The table below lists maximum zone-centre phonon frequency without LO shift and elastic constant C12 for 8 crystals that contain lanthanum, all calculated with MACE-MPA-0 in MACE.

| crystal | max. phonon at Γ, no LO shift (cm⁻¹) | C12 (GPa) |
|---|---|---|
| LaSc2TiO6 (R3) | 576.3 | 121 |
| La4Y2O9 (R3) | 505.5 | 126 |
| KLaRu2S6 (P4/mmm) | 498.7 | 68 |
| NaLaBi (I4/mmm) | 127.2 | 11 |
| La3Sb2S (P-3m1) | 190.1 | 32 |
| La2MoSbSe2 (P-4m2) | 150.9 | 67 |
| La3YN (Pm-3m) | 142.1 | 36 |
| LaRu3As2 (P6/mmm) | 258.7 | 87 |

In general, a higher maximum zone-centre phonon frequency without LO shift comes with a higher elastic constant C12 in this table. Not every crystal follows the trend. For LaSc2TiO6 the maximum zone-centre phonon frequency without LO shift is 576.3 cm⁻¹, higher than the 505.5 cm⁻¹ of La4Y2O9, and still its elastic constant C12 (121 GPa) is lower than that of La4Y2O9 (126 GPa).